Using VASP and PBEsol, I worked out the surface energy and mean nearest-neighbour distance of 11 films that contain tungsten. The results are gathered in the table.

```
crystal         crystal structure    film  surface energy (J/m²)  mean nearest-neighbour distance (Å)
TaW(100)                     Cmmm  11.2 Å                   3.79                               2.6962
MnW(010)                     Cmmm   6.4 Å                   3.19                               2.5294
NbW(010)                     Cmmm   9.1 Å                   2.92                               2.7154
TiW(100)                     Cmmm  11.0 Å                   2.89                               2.6487
TiWSi4(110)                  F222   6.1 Å                   2.67                               2.4443
ZrWC2(11-20)                P-6m2   6.1 Å                   2.67                               2.0807
Ta2WMoSi8(010)               Cmm2   8.0 Å                   2.40                               2.5299
WMoSi2Ge2(110)               C2/m  12.0 Å                   2.06                               2.5794
AlWN2(11-20)                 P3m1   4.5 Å                   1.78                               1.8670
Sr2MgWO6(100)                I4/m   5.6 Å                   1.16                               1.9511
BaWO4(110)               I4_1/amd  11.3 Å                   0.39                               1.9305
```

NbW(010) has the largest mean nearest-neighbour distance here (2.7154 Å), while AlWN2(11-20) sits at the other end with 1.8670 Å. The mean nearest-neighbour distance and the surface energy largely move in step: the larger the one, the higher the other, as a rule. WMoSi2Ge2(110) and TiWSi4(110) break the pattern. With 2.5794 Å, WMoSi2Ge2(110) has the larger mean nearest-neighbour distance (against 2.4443 Å for TiWSi4(110)), while its surface energy of 2.06 J/m² is lower than the 2.67 J/m² of TiWSi4(110).